Calculated here with PET-OMAD-S in UPET: substitution energy and distance to the site's neighbours of 8 barium-doped crystals, one row per crystal.

```
crystal	crystal structure	defect	substitution energy (eV)	mean distance to neighbours (Å)
SrSiO3	cubic perovskite	Ba-doped, cell of 40 atoms	1.4	2.640
Y2PN	R-3m	Ba-doped, cell of 28 atoms	3.3	2.841
La3Pd4	R-3	Ba-doped, cell of 28 atoms	1.2	3.259
LaRu2P2	I4/mmm	Ba-doped, cell of 25 atoms	0.9	3.331
SrAg2Si2	I4/mmm	Ba-doped, cell of 25 atoms	0.3	3.369
SrPd2As2	I4/mmm	Ba-doped, cell of 25 atoms	0.2	3.385
SrAlAg2Sb	I4mm	Ba-doped, cell of 25 atoms	0.0	3.563
CsRb3	Fm-3m	Ba-doped, cell of 32 atoms	0.4	4.732
```

Crystals with a higher substitution energy tend to have a smaller distance to the site's neighbours, though not in every case. Compared with Ba-doped SrPd2As2, Ba-doped CsRb3 has a higher substitution energy, 0.4 eV against 0.2 eV, and nevertheless a larger distance to the site's neighbours, 4.732 Å against 3.385 Å. Of all entries, Ba-doped CsRb3 comes out with the largest distance to the site's neighbours (4.732 Å) and Ba-doped SrSiO3 with the smallest distance to the site's neighbours (2.640 Å). For the defect energies, atoms are exchanged with the pure elements and the defects are neutral.